For 10 crystals that contain potassium, we collect here the band gap and formation energy as calculated with PBEsol using GPAW.

| crystal | structure | band gap (eV) | formation energy (eV/atom) |
|---|---|---|---|
| K2Au3 | Immm | 0.00 | −0.27 |
| K2ZnCdAs2 | P-6m2 | 0.00 | −0.39 |
| K2WOF4 | Cmcm | 0.55 | −2.28 |
| K2NiO2 | I4/mmm | 0.68 | −1.14 |
| K4ZnAs2 | R-3m | 0.78 | −0.42 |
| KInPI | R3m | 1.14 | −0.64 |
| K2PtBr4 | P4/mmm | 1.38 | −1.24 |
| KNa2BiF6 | Fm-3m | 3.29 | −2.37 |
| KTaO3 | Cmcm | 4.13 | −2.47 |
| K2HfF6 | C2/c | 6.40 | −3.43 |

Broadly, crystals with a larger band gap tend to have a lower formation energy. Still, there are departures from the trend, such as KInPI and K2WOF4. Here KInPI has the larger band gap, at 1.14 eV against 0.55 eV, while its formation energy is higher, at −0.64 eV/atom against −2.28 eV/atom.

At one end of the range sits K2Au3, with a formation energy of −0.27 eV/atom. At the other end is K2HfF6, with −3.43 eV/atom. Taken as a group, the 3 crystals that contain fluorine show a mean formation energy of −2.69 eV/atom. For the remaining crystals the mean is −0.94 eV/atom.